### Comparing mean nearest-neighbour distance and lattice parameter b across crystals of space group Pmc2_1

Below are 7 crystals of space group Pmc2_1. Their mean nearest-neighbour distance and lattice parameter b come from calculations with CHGNet 0.3.0, run in the chgnet package.

```
crystal     mean nearest-neighbour distance (Å)  b (Å)
GaAlN2                                     1.92  5.503
MgZnO2                                     1.99  5.694
ZnCdGeO4                                   2.01  5.338
CoNiGe2                                    2.34  5.740
GaAlP2                                     2.38  6.737
AlGaAsP                                    2.40  6.875
ZrIr2MoSi2                                 2.48  7.272
```

For most crystals here, the lattice parameter b and the mean nearest-neighbour distance change in the same direction. A larger lattice parameter b usually comes with a larger mean nearest-neighbour distance. GaAlN2 and ZnCdGeO4 go against this tendency. GaAlN2 has the larger lattice parameter b of the two (5.503 Å and 5.338 Å), but its mean nearest-neighbour distance of 1.92 Å is smaller than that of ZnCdGeO4, which is 2.01 Å. The lattice parameter b is largest for ZrIr2MoSi2 (7.272 Å) and smallest for ZnCdGeO4 (5.338 Å).